## Calculated distance to the site's neighbours and change in volume per atom of copper-doped crystals

Listed here are 10 copper-doped crystals together with their distance to the site's neighbours and change in volume per atom, each obtained from a SevenNet-l3i5 calculation in SevenNet 0.13.0.

| crystal | crystal structure | defect | mean distance to neighbours (Å) | change in volume (%) |
|---|---|---|---|---|
| Mn2AlB2 | Cmmm | Cu-doped, cell of 25 atoms | 2.2087 | 0.73 |
| CoNi2 | I4/mmm | Cu-doped, cell of 27 atoms | 2.4914 | 0.66 |
| Ni7Si4 | P-6m2 | Cu-doped, cell of 33 atoms | 2.2602 | 0.35 |
| Ga2O3 | C2/m | Cu-doped, cell of 30 atoms | 1.8943 | 0.08 |
| Mg2ZnO3 | P-6m2 | Cu-doped, cell of 48 atoms | 2.0858 | -0.08 |
| ZnCdO2 | P3m1 | Cu-doped, −0.75% biaxial strain in the (0001) plane, cell of 36 atoms | 2.0213 | -0.17 |
| MgZn4CdO6 | Pmm2 | Cu-doped, cell of 24 atoms | 2.0183 | -0.26 |
| GaP | zinc blende | Cu-doped, cell of 54 atoms | 2.3000 | -1.04 |
| Ca2LiMg | Heusler | Cu-doped, cell of 32 atoms | 3.2445 | -1.97 |
| CdSe | zinc blende | Cu-doped, cell of 32 atoms | 2.4413 | -2.01 |

The distance to the site's neighbours ranges from 1.8943 Å for Cu-doped Ga2O3 to 3.2445 Å for Cu-doped Ca2LiMg. In this table, the change in volume per atom and the distance to the site's neighbours show no clear relation to each other. For the 4 crystals in the table that contain oxygen, the mean distance to the site's neighbours comes to 2.0049 Å. The remaining crystals have a mean of 2.4910 Å.